## The minimum direct gap, longitudinal speed of sound and lattice parameter c of crystals of space group P312

Here we look at 11 crystals of space group P312. For each one, the table gives the minimum direct gap, longitudinal speed of sound and lattice parameter c, calculated with PBEsol using VASP. These results don't tell us which crystals can be made in practice. Some of the crystals here exist only on paper.

```
crystal    minimum direct gap (eV)  longitudinal speed of sound (km/s)  c (Å)
LiMgAlF6                     7.665                                 7.1   4.39
CdMoSiO6                     2.128                                 6.2   4.79
GaBiTeO6                     2.328                                 5.7   4.99
CaBiAsO6                     1.853                                 5.3   5.02
SrBiSbO6                     1.966                                 4.8   5.36
SrPtTeO6                     2.344                                 5.0   5.37
PbSbAsO6                     2.395                                 5.2   5.41
BaTaSbO6                     2.706                                 4.8   5.69
BaBiAsO6                     1.796                                 4.8   5.73
CdSnPbCl6                    1.679                                 3.5   5.97
CaSnPbCl6                    2.809                                 3.5   6.06
```

There is a tendency here: a higher longitudinal speed of sound usually goes along with a smaller lattice parameter c. The trend is not followed by PbSbAsO6 and SrBiSbO6. The longitudinal speed of sound of PbSbAsO6 is higher (5.2 km/s, against 4.8 km/s for SrBiSbO6), while the lattice parameter c of PbSbAsO6, at 5.41 Å, is larger than the 5.36 Å of SrBiSbO6. On average, the longitudinal speed of sound is 4.1 km/s for the 3 crystals that contain lead and 5.5 km/s for the remaining ones.